Calculated maximum atomic spin moment and band gap for crystals of space group C2

Calculations with PBEsol, run in GPAW 26.7.0, gave the maximum atomic spin moment and band gap of 6 crystals of space group C2, which are listed in the table. The calculations started from crystal structures that had been relaxed with PBE. No calculation was needed for the mean atomic mass, which followed from the formula.

<table>
<tr><th>crystal</th><th>max. spin moment of an atom (μB)</th><th>mean atomic mass (u)</th><th>band gap (eV)</th></tr>
<tr><td>NaFeP2S7</td><td>0.9</td><td>33.2</td><td>0.0</td></tr>
<tr><td>NaCrP2S7</td><td>2.6</td><td>32.9</td><td>1.1</td></tr>
<tr><td>AlFeN2O8</td><td>3.8</td><td>19.9</td><td>0.4</td></tr>
<tr><td>CoCu2SnSe4</td><td>2.0</td><td>77.6</td><td>0.0</td></tr>
<tr><td>LiFeAs2O7</td><td>4.0</td><td>29.5</td><td>0.6</td></tr>
<tr><td>K2FeCoSe4</td><td>2.7</td><td>63.6</td><td>0.0</td></tr>
</table>

Across the table, the maximum atomic spin moment was generally smaller for crystals whose mean atomic mass was higher. The tendency did not hold for CoCu2SnSe4 and NaFeP2S7. Although the mean atomic mass of CoCu2SnSe4 was higher (77.6 u, compared with 33.2 u), its maximum atomic spin moment came out larger (2.0 μB, compared with 0.9 μB).